### Table of work function and surface energy for films with (111) faces

Here are 13 films with (111) faces. The columns show work function and surface energy. These are calculated values. The method is PBE, and the program is GPAW.

| crystal | crystal structure | film | work function (eV) | surface energy (J/m²) |
|---|---|---|---|---|
| LuGa3(111) | Cu3Au type | 4.9 Å | 3.51 | 1.0 |
| Ta(111) | bcc | 4.8 Å | 3.69 | 2.8 |
| Cs2WCl6(111) | Fm-3m | 6.1 Å | 3.82 | 0.1 |
| MgIn3(111) | Cu3Au type | 8.0 Å | 3.83 | 0.4 |
| Zr3Al(111) | Cu3Au type | 7.6 Å | 4.01 | 1.7 |
| W(111) | bcc | 7.4 Å | 4.28 | 3.7 |
| Ti(111) | fcc | 9.5 Å | 4.51 | 1.8 |
| NiAg3(111) | Cu3Au type | 9.2 Å | 4.62 | 0.9 |
| CdAu3(111) | Cu3Au type | 9.7 Å | 4.86 | 0.6 |
| Ru(111) | fcc | 13.2 Å | 4.95 | 2.3 |
| NiCu2(111) | fluorite | 19.0 Å | 4.98 | 1.0 |
| Au(111) | fcc | 7.2 Å | 5.18 | 0.7 |
| Pd(111) | fcc | 11.4 Å | 5.23 | 1.3 |

The surface energy and the work function show no clear relation in this table.